## Computed density, volume per atom, effective hole mass and minimum direct gap for crystals of two elements

I calculated the density, volume per atom, effective hole mass and minimum direct gap of 11 crystals of two elements with r2SCAN, running VASP, and set out the values in the table below.

| crystal | structure | density (g/cm³) | volume per atom (Å³) | hole mass (mₑ) | minimum direct gap (eV) |
|---|---|---|---|---|---|
| Nb2O5 | Cm | 4.92 | 12.83 | 2.00 | 3.06 |
| SrO | CsCl type | 5.72 | 15.05 | 0.76 | 3.31 |
| Sc2Se3 | Pnma | 5.09 | 21.32 | 0.53 | 0.51 |
| TlF | CsCl type | 9.82 | 18.88 | 0.24 | 2.20 |
| Sb2O3 | Fdd2 | 4.37 | 22.16 | 1.06 | 3.49 |
| CaSe | rock salt | 3.77 | 26.24 | 0.43 | 3.46 |
| AgBr | Cmcm | 6.72 | 23.21 | 0.78 | 2.09 |
| KSb | P2_1/c | 3.46 | 38.65 | 1.48 | 0.93 |
| KCl | rock salt | 1.99 | 31.10 | 1.74 | 5.84 |
| NaN3 | R-3m | 1.90 | 14.19 | 2.12 | 4.87 |
| HgTe | P3_121 | 8.32 | 32.74 | 0.66 | 1.05 |

There is a tendency, though not a strict one, for the density to decrease as the effective hole mass increases. Consider AgBr and CaSe. The effective hole mass is 0.78 mₑ for AgBr and 0.43 mₑ for CaSe, so AgBr has the larger effective hole mass. Its density, however, is higher: 6.72 g/cm³, as against 3.77 g/cm³. The effective hole mass ranges from 0.24 mₑ for TlF to 2.12 mₑ for NaN3.